This table gives work function and density of states near the Fermi level for 13 films that contain silicon. None of these values are measured. They come from LDA calculations carried out in GPAW. All structures used here were first relaxed with PBEsol.

```
crystal	crystal structure	film	work function (eV)	DOS within 0.2 eV of the Fermi level (states/eV per atom)
CoSi2(111)	–	12 Å, Si at the surface	5.190	0.518
TiCuSi(001)	–	9 Å, Si at the surface	3.707	0.728
CoNiSiGe(001)	–	9 Å, Co at the surface	4.737	0.460
Ti2Si3Ge(100)	C2	8.4 Å	4.445	0.496
NiSiGe(110)	half-Heusler	5.9 Å	5.050	0.540
Co2CuSi3(111)	–	12 Å, Cu at the surface	4.803	0.448
NiSi2(111)	fluorite	12.4 Å	4.699	0.318
VPtSi(110)	half-Heusler	10.2 Å	4.878	0.839
NiPtSi2(010)	–	11 Å, Si at the surface	5.084	0.340
ZrCo2Si2(100)	I4/mmm	7.4 Å	4.754	1.015
Zr2SiGe(100)	Pmn2_1	5.7 Å	3.991	0.419
Co4SiGe(010)	P2_1/m	5.6 Å	4.871	1.323
TaSiAs(100)	P4/nmm	8.7 Å	4.816	0.476
```

The density of states near the Fermi level ranges from 0.318 states/eV per atom for NiSi2(111) to 1.323 states/eV per atom for Co4SiGe(010). The work function and the density of states near the Fermi level do not appear to be related in any clear way for these crystals. With work functions of 4.871 eV and 4.816 eV, Co4SiGe(010) and TaSiAs(100) are hardly different in this respect. Their densities of states near the Fermi level, 1.323 states/eV per atom and 0.476 states/eV per atom, are clearly apart.